**Crystals of space group I4/mmm: volume per atom and density**

This entry records volume per atom and density for 15 crystals of space group I4/mmm. None of the values are measured: each comes from a MACE-MPA-0 calculation in MACE.

```
crystal    volume per atom (Å³)  density (g/cm³)
Mg3ZnO4                     9.8             4.30
Zr4GeO10                   11.1             5.94
Sc2AlInN4                  11.2             5.34
Cu2CN2                     12.3             4.51
TiGa3                      15.6             6.84
ThCo2Si2                   15.6             8.64
Pt                         15.9            20.34
Na2HgO2                    16.4             5.66
LaNi2Si2                   16.5             6.29
Li3Sb                      17.6             3.36
CuAuSn                     18.9            11.12
CaRu2Ge2                   18.9             6.81
Cd4Sb2O                    23.0             7.33
Sn4PbTe4S                  31.7             6.42
Ta2Te5                     50.6             4.69
```

The highest density in the table belongs to Pt (20.34 g/cm³), and the lowest to Li3Sb (3.36 g/cm³). In this table there is no clear relation between density and volume per atom. Density is the mean atomic mass divided by the volume per atom. With mass in u and volume in Å³, multiplying by 1.6605 gives g/cm³.